For 13 nitrogen-doped crystals, we calculated the change in volume per atom, substitution energy and distance to the site's neighbours. The calculations used SevenNet-0 and were carried out in SevenNet 0.13.0.

| crystal | crystal structure | defect | change in volume (%) | substitution energy (eV) | mean distance to neighbours (Å) |
|---|---|---|---|---|---|
| Be3CuO4 | Amm2 | N-doped, cell of 32 atoms | 0.38 | 4.84 | 1.724 |
| SrRu2O6 | P-31m | N-doped, cell of 27 atoms | −0.58 | 2.61 | 1.794 |
| BaSrTi2O6 | P4mm | N-doped, cell of 40 atoms | 0.34 | 4.59 | 1.801 |
| OsO3 | ReO3 type | N-doped, cell of 32 atoms | 0.25 | 2.92 | 1.850 |
| ZrHfGe2O8 | I-4 | N-doped, cell of 24 atoms | 0.79 | 4.96 | 1.853 |
| Y2TaNbO8 | C2 | N-doped, cell of 24 atoms | 0.48 | 4.94 | 1.947 |
| LiAlO2 | R-3m | N-doped, −0.75% biaxial strain in the (0001) plane, cell of 28 atoms | 0.67 | 5.49 | 1.994 |
| Ag2O | Pn-3m | N-doped, cell of 24 atoms | −0.61 | 2.76 | 2.024 |
| SrHfO3 | I4/mcm | N-doped, cell of 30 atoms | 0.55 | 4.94 | 2.063 |
| ZnO | rock salt | N-doped, cell of 32 atoms | −0.28 | 3.89 | 2.117 |
| LiInO | P4/mmm | N-doped, cell of 24 atoms | −0.32 | 4.11 | 2.161 |
| Hf3TiC4 | R-3m | N-doped, cell of 32 atoms | −0.37 | −2.09 | 2.276 |
| La2O3 | P-3m1 | N-doped, +1.5% biaxial strain in the (0001) plane, cell of 30 atoms | 0.66 | 4.89 | 2.752 |

- Of all the crystals here, N-doped ZrHfGe2O8 has the largest change in volume per atom, at 0.79 %. N-doped Ag2O has the smallest, at −0.61 %.
- In most cases, the crystals with the higher substitution energy also show the larger change in volume per atom.
- The tendency does not hold for N-doped Ag2O and N-doped Hf3TiC4. Of the two, N-doped Ag2O has the higher substitution energy, at 2.76 eV compared with −2.09 eV. But its change in volume per atom of −0.61 % is smaller than the −0.37 % of N-doped Hf3TiC4.

All defects here are neutral. Their energies assume that atoms are exchanged with the pure elements.